# Values of Young's modulus, Poisson's ratio and mean nearest-neighbour distance for crystals that contain nickel

The table below holds the Young's modulus, Poisson's ratio and mean nearest-neighbour distance of 12 crystals that contain nickel. All values were calculated with SevenNet-0 in SevenNet.

| crystal | Young's modulus (GPa) | Poisson's ratio | mean nearest-neighbour distance (Å) |
|---|---|---|---|
| Fe2NiCu (R-3m) | 166.2 | 0.324 | 2.494 |
| NiPdPtRu (Pmmm) | 189.8 | 0.358 | 2.699 |
| CoNi2Cu (Pmm2) | 159.8 | 0.360 | 2.451 |
| Fe2Co3Ni2Pt7 (P4mm) | 168.0 | 0.365 | 2.631 |
| NiCu3 (Cu3Au type) | 114.6 | 0.374 | 2.539 |
| Ni3RuSi4 (Pm) | 123.8 | 0.377 | 2.336 |
| CeNiAs (P6_3/mmc) | 74.1 | 0.381 | 2.609 |
| NiCu2Ag (P2) | 89.3 | 0.385 | 2.612 |
| Co3NiCu (R3m) | 150.2 | 0.385 | 2.483 |
| TiNiGe (half-Heusler) | 92.9 | 0.392 | 2.460 |
| NiPd2Sb4 (Cm) | 19.6 | 0.460 | 2.656 |
| NiGe (CsCl type) | 11.9 | 0.486 | 2.555 |

No crystal in the table exceeds the Poisson's ratio of NiGe (0.486), and none falls below that of Fe2NiCu (0.324). A higher Poisson's ratio mostly goes with a lower Young's modulus. An exception is Co3NiCu: its Poisson's ratio is higher than that of NiCu3 (0.385 against 0.374), yet its Young's modulus is higher (150.2 GPa against 114.6 GPa). The Poisson's ratio hardly separates CeNiAs from Co3NiCu, at 0.381 and 0.385, while the Young's modulus does, at 74.1 GPa and 150.2 GPa.